Using UPET with PET-OMat-S, we obtained the volume per atom, formation energy and lattice parameter c of 11 crystals of space group P6_3/mcm that contain germanium, listed in the table below. No calculation was needed for the mean atomic mass, which follows from the formula.

| crystal | volume per atom (Å³) | mean atomic mass (u) | formation energy (eV/atom) | c (Å) |
|---|---|---|---|---|
| Mn5Ge3 | 13.7 | 62 | -0.13 | 4.98 |
| Ti2V3Ge3 | 15.0 | 58 | -0.40 | 5.06 |
| Mo5Ge3 | 15.4 | 87 | 0.00 | 5.16 |
| W5Ge3 | 15.6 | 142 | 0.33 | 5.20 |
| Ti5Ge3 | 16.2 | 57 | -0.70 | 5.20 |
| Ti2Nb3Ge3 | 16.4 | 74 | -0.59 | 5.16 |
| Ta5Ge3 | 16.9 | 140 | -0.28 | 5.32 |
| Hf3Ti2Ge3 | 17.8 | 106 | -0.74 | 5.34 |
| Zr3Ti2Ge3 | 18.3 | 73 | -0.81 | 5.39 |
| Hf5Ge3 | 19.2 | 139 | -0.66 | 5.57 |
| Sc5Ge3 | 20.3 | 55 | -0.84 | 5.90 |

Sc5Ge3 reaches the largest lattice parameter c in the table (5.90 Å), while Mn5Ge3 has the smallest (4.98 Å). Crystals with a larger lattice parameter c mostly have a larger volume per atom as well. Compare W5Ge3 and Ti2Nb3Ge3: the lattice parameter c is 5.20 Å for W5Ge3 and 5.16 Å for Ti2Nb3Ge3, while the volume per atom is 15.6 Å³ and 16.4 Å³. Against the tendency, the volume per atom of W5Ge3 is smaller.